The table below lists the minimum direct gap, electron affinity and surface energy of 9 films with (11-20) faces that contain nitrogen, all calculated with PBEsol in VASP.

| crystal | crystal structure | film | minimum direct gap (eV) | electron affinity (eV) | surface energy (J/m²) |
|---|---|---|---|---|---|
| In4AsP2N(11-20) | R3m | 6.1 Å | 0.69 | 4.48 | 0.6 |
| Ca2BrN(11-20) | R-3m | 3.7 Å | 1.15 | 1.82 | 0.6 |
| MgSiN2(11-20) | P3m1 | 10.8 Å | 1.64 | 2.94 | 0.9 |
| AlBAsN(11-20) | R3m | 4.9 Å | 0.30 | 4.57 | 1.3 |
| MgTiIn2N4(11-20) | P-6m2 | 8.8 Å | 0.44 | 4.05 | 1.3 |
| GaIn3N4(11-20) | R3m | 6.9 Å | 0.78 | 4.65 | 1.4 |
| GaIn2N3(11-20) | P3m1 | 5.1 Å | 0.63 | 4.58 | 1.5 |
| Y2ScInN4(11-20) | R3m | 5.0 Å | 0.61 | 2.97 | 2.4 |
| ScAlN2(11-20) | R-3m | 6.1 Å | 1.60 | 2.66 | 2.7 |

We see no clear connection between the surface energy and the electron affinity here.